## Distance to the site's neighbours and change in volume per atom for a set of point defects in crystals that contain silicon

Calculations with PBE in the unnamed code were carried out for 11 point defects in crystals that contain silicon, and the resulting distance to the site's neighbours and change in volume per atom are collected in the table.

```
crystal	crystal structure	defect	mean distance to neighbours (Å)	change in volume (%)
SiGeO4	P2_1/c	25% Sb	2.0344	8.7
ZnSiN2	P3m1	O-doped, cell of 36 atoms	2.0401	1.6
TiSiC2	Cm	10% Sb	2.1179	2.1
Si	diamond	Al-doped, cell of 54 atoms	2.4286	0.5
CoSi	P2_13	Zn-doped, cell of 32 atoms	2.5907	1.8
CoNi3Si4	R3	25% Al	2.5924	1.6
TiMoSi	Ima2	Ga-doped, cell of 24 atoms	2.5952	0.7
PtIrSi2	Pmn2_1	12.5% Ru	2.6568	-0.3
WSiGe	Pmmn	Al-doped, cell of 24 atoms	2.7024	-0.2
TiSiGe	F222	Ga-doped, cell of 36 atoms	2.7415	0.1
TiSi2	Fddd	4.17% Sb, +2.4% biaxial strain in the (001) plane	2.8112	0.6
```

A larger change in volume per atom mostly goes together with a smaller distance to the site's neighbours in this table. Exceptions exist, such as TiSi2 with 4.17% Sb compared with PtIrSi2 with 12.5% Ru. The change in volume per atom of TiSi2 with 4.17% Sb (0.6 %) is larger than that of PtIrSi2 with 12.5% Ru (-0.3 %), but its distance to the site's neighbours (2.8112 Å) is larger than 2.6568 Å. In terms of distance to the site's neighbours, TiSi2 with 4.17% Sb comes out on top with 2.8112 Å, and SiGeO4 with 25% Sb at the bottom with 2.0344 Å.